Table: band gaps for crystals that contain niobium

For this entry we calculated the band gaps of 11 crystals that contain niobium, using PBE0@PBE as implemented in GPAW. Keep in mind that the geometries were taken from a PBE relaxation done beforehand. Unlike the other columns, the mean atomic mass is simply worked out from the formula.

| crystal | band gap (eV) | mean atomic mass (u) |
|---|---|---|
| Nb2Pd3Se8 (Pbam) | 1.80 | 87.45 |
| Nb2Pd3S8 (Pbam) | 2.01 | 58.58 |
| Li2NbBiO6 (R-3) | 3.34 | 41.18 |
| Ta3NbO10 (Pmm2) | 4.32 | 56.84 |
| TaNbO5 (P2_1/m) | 4.35 | 50.55 |
| NbAgWO6 (R3) | 4.48 | 53.40 |
| YNbO4 (P2_1/c) | 4.75 | 40.97 |
| KNa2Nb3O9 (P3m1) | 4.92 | 33.85 |
| La2YNbO7 (Ama2) | 5.59 | 51.97 |
| Ba3CaNb2O9 (P6_3/mmc) | 5.77 | 52.12 |
| Li2NbPO6 (R3) | 5.86 | 23.38 |

The band gap ranges from 1.80 eV for Nb2Pd3Se8 up to 5.86 eV for Li2NbPO6. On the whole, the band gap goes down as the mean atomic mass goes up. Expect some exceptions. Take NbAgWO6 (mean atomic mass 53.40 u, band gap 4.48 eV) and Li2NbBiO6 (mean atomic mass 41.18 u, band gap 3.34 eV). The first has the higher mean atomic mass, but its band gap is larger, which goes against the trend.